### Crystals of space group Pmmn that contain sulfur: formation energy, lattice parameter c and mean nearest-neighbour distance

Using VASP, the formation energy, lattice parameter c and mean nearest-neighbour distance were calculated at the PBE+D3(BJ) level for 9 crystals of space group Pmmn that contain sulfur, and the values are summarised in the following table. The mean atomic mass is not a calculated quantity but follows directly from the chemical formula.

\begin{tabular}{lrrrr}
\hline
crystal & mean atomic mass (u) & formation energy (eV/atom) & c (Å) & mean nearest-neighbour distance (Å) \\
\hline
GaSBr & 60.6 & -0.794 & 7.667 & 2.4551 \\
MoSnS4 & 57.1 & -0.445 & 6.212 & 2.4459 \\
ZrMoS4 & 52.6 & -1.128 & 5.861 & 2.4422 \\
TaMoS4 & 67.5 & -1.078 & 5.606 & 2.4204 \\
NbWS4 & 67.5 & -1.051 & 5.607 & 2.4172 \\
NbMoS4 & 52.8 & -1.077 & 5.603 & 2.4152 \\
WMoS4 & 68.0 & -0.980 & 5.459 & 2.4015 \\
ReMoS4 & 68.4 & -0.707 & 5.447 & 2.3863 \\
VMoS4 & 45.9 & -0.983 & 5.454 & 2.3496 \\
\hline
\end{tabular}

A larger mean nearest-neighbour distance is, on the whole, accompanied by a larger lattice parameter c. TaMoS4 and NbWS4 depart from this pattern: with 2.4204 Å against 2.4172 Å, TaMoS4 has the larger mean nearest-neighbour distance, yet its lattice parameter c of 5.606 Å is smaller than the 5.607 Å found for NbWS4. At 7.667 Å, the lattice parameter c of GaSBr is the largest in the set. The smallest value, 5.447 Å, belongs to ReMoS4.